We look at the volume per atom, band gap and density of 13 crystals that contain magnesium. The numbers are calculated, not measured. The method is PBE+D3, and the program is Quantum ESPRESSO. Note the difference in origin: the mean atomic mass is set by the formula, while the other values are calculated.

| crystal | volume per atom (Å³) | band gap (eV) | density (g/cm³) | mean atomic mass (u) |
|---|---|---|---|---|
| MgZnO2 (P4/mmm) | 9.670 | 1.6 | 5.224 | 30.42 |
| MgBr2 (CdI2 type) | 26.989 | 4.3 | 3.776 | 61.37 |
| MgCO3 (R-3c) | 9.501 | 5.0 | 2.947 | 16.86 |
| MgCl2 (R-3m) | 22.725 | 5.5 | 2.319 | 31.74 |
| MgIn2O4 (spinel) | 12.992 | 1.9 | 5.805 | 45.42 |
| MgZnO2 (R-3m) | 9.655 | 2.6 | 5.232 | 30.42 |
| MgO (rock salt) | 9.373 | 4.7 | 3.570 | 20.15 |
| Mg2Pb (antifluorite) | 26.705 | 0.0 | 5.302 | 85.27 |
| MgZnO2 (R3m) | 12.062 | 1.7 | 4.188 | 30.42 |
| MgCuSb (half-Heusler) | 19.401 | 0.0 | 5.980 | 69.87 |
| MgZnO2 (P3m1) | 12.066 | 1.8 | 4.187 | 30.42 |
| MgSnO2 (P4mm) | 17.315 | 1.5 | 4.196 | 43.75 |
| Mg2SiO4 (spinel) | 9.537 | 4.9 | 3.500 | 20.10 |

Compare MgZnO2 (R-3m) with Mg2Pb. The density is almost equal, 5.232 g/cm³ against 5.302 g/cm³. The band gap, however, is 2.6 eV against 0.0 eV. The density and the band gap tend to move in opposite directions. A higher density mostly comes with a smaller band gap. An exception appears with MgIn2O4 and MgSnO2. Of the two, MgIn2O4 has the higher density: 5.805 g/cm³ versus 4.196 g/cm³. Its band gap, however, is larger: 1.9 eV versus 1.5 eV.

Measured band gaps are usually larger than those from PBE+D3.